### Computed maximum atomic spin moment and maximum gap near the Fermi level of point defects in crystals that contain nitrogen

The table below lists the maximum atomic spin moment and maximum gap near the Fermi level of 9 point defects in crystals that contain nitrogen, calculated with PBEsol in VASP 6.6.1. Before these calculations, all structures were relaxed with r2SCAN.

```
crystal     crystal structure                                      defect  max. spin moment of an atom (μB)  max. gap near the Fermi level (eV)
ZrSi4GeN8                 I-4  N vacancy (next to 2 Si), cell of 27 atoms                             0.156                                0.75
Al2Ga3InN6                 Cm  Ga vacancy (site 3 of 3), cell of 35 atoms                             0.429                                1.32
Ge3N4                    P31c  Ge vacancy (site 2 of 2), cell of 27 atoms                             0.609                                1.36
NaNO3                    R-3c            N interstitial, cell of 31 atoms                             0.277                                1.49
Si5Ge7N16                  P1            N interstitial, cell of 29 atoms                             0.301                                1.62
AlGaB4N6                   Cm                  Pb-doped, cell of 72 atoms                             0.214                                1.86
HfSiN2O                  P2_1                  Bi-doped, cell of 30 atoms                             0.241                                2.08
CsCSN                    Pnma                  Ga-doped, cell of 32 atoms                             0.540                                2.42
KNO3                      R3m                  Ba-doped, cell of 35 atoms                             0.097                                2.93
```

The maximum atomic spin moment did not follow the maximum gap near the Fermi level in any evident way. Of the entries, 3 contain germanium. Their mean maximum gap near the Fermi level was 1.24 eV, against 2.02 eV for the others. The maximum gap near the Fermi level ranged from 0.75 eV for the N vacancy in ZrSi4GeN8 to 2.93 eV for Ba-doped KNO3.